**Computed band gaps of crystals of space group P-4m2**

Calculations with LDA (VWN), performed in FLEUR, yield the band gaps of the 10 crystals of space group P-4m2 listed below. All calculations use structures relaxed beforehand with PBEsol. Mean atomic masses are included for reference. They are fixed by the formula and are not calculated quantities.

```
crystal	band gap (eV)	mean atomic mass (u)
Y2FeRuSi2	0.00	65
SiGeSn2	0.00	85
HgCdSe2	0.00	118
BaSrBi3Sb3	0.00	152
ScZrNi3Ru3	0.00	77
Cd2TeSe	0.26	108
LaNbO4	1.32	49
LaTaO4	1.92	64
YTaO4	2.29	56
ScTaO4	2.51	48
```

A larger band gap goes, as a rule, with a lower mean atomic mass. The tendency does not hold for Cd2TeSe and Y2FeRuSi2. With a band gap of 0.26 eV, Cd2TeSe exceeds Y2FeRuSi2 (0.00 eV), but the mean atomic mass of Cd2TeSe, 108 u, is higher than that of Y2FeRuSi2, 65 u. A mean band gap of 2.24 eV is found for the 3 crystals that contain tantalum, and one of 0.23 eV for the rest. Along ScTaO4 2.51 eV, YTaO4 2.29 eV, LaTaO4 1.92 eV, where only one element changes by descending one group of the periodic table, the band gap decreases at every step.